Here we have 17 crystals that contain aluminium, and for each one the Young's modulus, elastic constant C33 and elastic constant C11 were calculated with SevenNet-0+D3(BJ), using SevenNet.

```
crystal             Young's modulus (GPa)  C33 (GPa)  C11 (GPa)
Al4TeSeS2 (P3m1)                     30.9       45.5       51.3
Al4TeSeS2 (R3m)                      31.1       42.1       52.0
AlGaIn2Sb4 (R3m)                     34.3       66.6       60.9
Al3Ga5Se6S2 (P3m1)                   36.3       42.9       71.8
AlGa3In2Sb6 (P3m1)                   38.0       73.6       62.3
Al3SbAs2 (P3m1)                      59.9      111.6       96.5
Al2Ga2SbAs3 (R3m)                    60.3      102.5       94.7
AlGa3In2P6 (P3m1)                    71.2      132.7      109.7
AlGa4P5 (R3m)                        73.3      126.3      120.7
AlGa4As4P (R3m)                      75.5      118.7      110.4
Al2AsP (P-4m2)                       86.3      126.8      134.2
Al3As2P (I-4m2)                      87.3      114.9      131.9
LaYAl2O6 (P-3m1)                    143.5      267.3      186.7
La2LuAlO6 (R-3)                     150.7      254.2      268.7
AlGa3In2N6 (P3m1)                   191.6      317.0      268.0
AlGa4N5 (R3m)                       234.8      372.8      346.1
AlN (wurtzite)                      260.1      326.7      349.7
```

The Young's modulus and the elastic constant C33 go the same way on the whole, in that the higher the one, the higher the other, as a rule rather than without fail. An exception is Al3As2P: its Young's modulus is higher than that of AlGa3In2P6 (87.3 GPa against 71.2 GPa), yet its elastic constant C33 is lower (114.9 GPa against 132.7 GPa). Of the crystals here, 3 contain nitrogen. Their mean elastic constant C33 is 338.8 GPa, against 116.1 GPa for the others.